Listed here are 6 sheets that contain sulfur with their energy above the bulk, band gap, layer spacing and mean nearest-neighbour distance, calculated with LDA in GPAW.

```
crystal      form  energy above the bulk (J/m²)  band gap (eV)  layer spacing (Å)  mean nearest-neighbour distance (Å)
SnS2     3 layers                         0.168           1.17             5.7201                                 2.55
WS2      5 layers                         0.199           0.94             6.0720                                 2.38
HfS2     5 layers                         0.205           0.78             5.6865                                 2.51
TaS2     3 layers                         0.228           0.00             5.9879                                 2.44
VS2      3 layers                         0.308           0.00             5.5395                                 2.31
PtS2     4 layers                         0.334           0.24             4.5593                                 2.37
```

Crystals with a larger band gap mostly have a lower energy above the bulk. For PtS2 and TaS2 the order is not as expected. PtS2 has a larger band gap (0.24 eV against 0.00 eV) and a higher energy above the bulk (0.334 J/m² against 0.228 J/m²).